For 8 crystals that contain lead, we calculate the maximum atomic spin moments with HSE06, running the calculations in VASP, and collect the results in the table below. The structures come from an earlier relaxation with r2SCAN. The mean atomic mass is simple arithmetic on the formula, not an output of the calculations.

| crystal | max. spin moment of an atom (μB) | mean atomic mass (u) |
|---|---|---|
| TaFePb2O6 (Pmm2) | 4.22 | 74.7 |
| CoWPb2O6 (Fm-3m) | 2.74 | 75.3 |
| CrPbO3 (cubic perovskite) | 2.43 | 61.4 |
| Mo3PbO8 (Immm) | 1.65 | 51.9 |
| ZrRuPb2O6 (P4/mmm) | 1.50 | 70.3 |
| SrZrVPbO6 (F-43m) | 1.03 | 53.3 |
| VPbO3 (P4mm) | 1.00 | 61.2 |
| TaRuPb2O6 (P4/mmm) | 0.77 | 79.2 |

This set of crystals reveals no clear connection between the mean atomic mass and the maximum atomic spin moment. Compare TaFePb2O6 and CoWPb2O6: almost equal in mean atomic mass (74.7 u and 75.3 u), they part ways in maximum atomic spin moment (4.22 μB and 2.74 μB). No crystal here has a maximum atomic spin moment above that of TaFePb2O6, 4.22 μB, and none falls below that of TaRuPb2O6, 0.77 μB.

Whether every one of these crystals can be made is a question such calculations leave open. Some exist only on paper.